I calculated the density and mean nearest-neighbour distance of 20 crystals that contain cobalt with PBEsol, using SIESTA, and put the results in the table below. The average atomic mass is fixed by the formula, so it doesn't depend on the calculations.

\begin{tabular}{lrrrr}
\hline
crystal & structure & density (g/cm³) & mean nearest-neighbour distance (Å) & mean atomic mass (u) \\
\hline
Al8CoCu3 & C2 & 4.5 & 2.454 & 38.79 \\
CoNi3Si8 & P4/mmm & 4.9 & 2.311 & 38.31 \\
CoNiSi4 & P4/mmm & 5.0 & 2.308 & 38.33 \\
CoPd3Si8 & Cmmm & 5.6 & 2.375 & 50.24 \\
CoSbO4 & I-4m2 & 5.7 & 1.926 & 40.78 \\
Zn5CoO6 & P3m1 & 5.7 & 1.963 & 40.15 \\
CoNi3Si4 & Pmc2\_1 & 6.1 & 2.269 & 43.42 \\
CoAs6Te2 & P-62m & 6.6 & 2.654 & 84.85 \\
Al2CoRu & Heusler & 7.2 & 2.525 & 53.49 \\
Co3Sn2S2 & R-3m & 7.5 & 2.297 & 68.33 \\
CoPt3Si8 & Cmmm & 7.9 & 2.385 & 72.40 \\
ZnCo2Si & P4/mmm & 8.1 & 2.373 & 52.83 \\
TiTaCo2Si2 & P2\_1/m & 8.7 & 2.375 & 67.14 \\
Fe2Co3 & C2/m & 8.9 & 2.451 & 57.70 \\
MnCoSn2 & Heusler & 9.1 & 2.756 & 87.82 \\
Al3CoPtRh & Immm & 9.3 & 2.526 & 72.98 \\
FeCo2Pd & I4/mmm & 9.9 & 2.551 & 70.03 \\
CoPtSi & P6\_3/mmc & 12.7 & 2.415 & 94.03 \\
Co2Pd5Pt & Pm & 12.8 & 2.595 & 105.63 \\
CoCuAu & P3m1 & 13.2 & 2.549 & 106.48 \\
\hline
\end{tabular}

Crystals with a larger mean nearest-neighbour distance mostly have a higher mean atomic mass as well, though not in every case. I'd point to Al8CoCu3 and Co3Sn2S2 as one exception. The mean nearest-neighbour distance is 2.454 Å for Al8CoCu3 and 2.297 Å for Co3Sn2S2, while the mean atomic mass is 38.79 u for Al8CoCu3 and 68.33 u for Co3Sn2S2, so the mean atomic mass of Al8CoCu3 is lower despite its larger mean nearest-neighbour distance. Another exception is FeCo2Pd: its mean nearest-neighbour distance is larger than that of CoPtSi (2.551 Å against 2.415 Å), yet its mean atomic mass is lower (70.03 u against 94.03 u). MnCoSn2 has the largest mean nearest-neighbour distance in the table at 2.756 Å, and CoSbO4 has the smallest mean nearest-neighbour distance at 1.926 Å.